A comparison of density and volume per atom among crystals of space group Pm-3m

Here we give the density and volume per atom for 11 crystals of space group Pm-3m. These are calculated values, obtained with PBE+D3(BJ) in the unnamed code. Mean atomic masses were not computed in this study but derived from the formulas.

<table>
<tr><th>crystal</th><th>density (g/cm³)</th><th>volume per atom (Å³)</th><th>mean atomic mass (u)</th></tr>
<tr><td>Ag</td><td>9.0</td><td>19.9</td><td>108</td></tr>
<tr><td>LaB6</td><td>4.8</td><td>10.0</td><td>29</td></tr>
<tr><td>Br</td><td>4.4</td><td>30.0</td><td>80</td></tr>
<tr><td>P</td><td>3.7</td><td>13.9</td><td>31</td></tr>
<tr><td>Pd3PbC</td><td>11.8</td><td>15.2</td><td>108</td></tr>
<tr><td>Na3HSe</td><td>2.8</td><td>17.5</td><td>30</td></tr>
<tr><td>Ca</td><td>1.6</td><td>40.4</td><td>40</td></tr>
<tr><td>Sb</td><td>7.0</td><td>28.7</td><td>122</td></tr>
<tr><td>Na3TeH</td><td>3.3</td><td>20.0</td><td>40</td></tr>
<tr><td>Sr3SnO</td><td>5.0</td><td>26.7</td><td>80</td></tr>
<tr><td>As</td><td>6.4</td><td>19.4</td><td>75</td></tr>
</table>

Ca and Pd3PbC mark the lower and upper limits of the density, with 1.6 g/cm³ and 11.8 g/cm³ respectively. Where the mean atomic mass is higher, the density is usually higher too.

The trend has exceptions. Ca has a higher mean atomic mass than LaB6 (40 u against 29 u), yet its density, 1.6 g/cm³, is lower than that of LaB6, 4.8 g/cm³. For Ca the volume per atom is 40.4 Å³, while for LaB6 it is 10.0 Å³. This difference is why Ca is the less dense crystal, even though its atoms are heavier.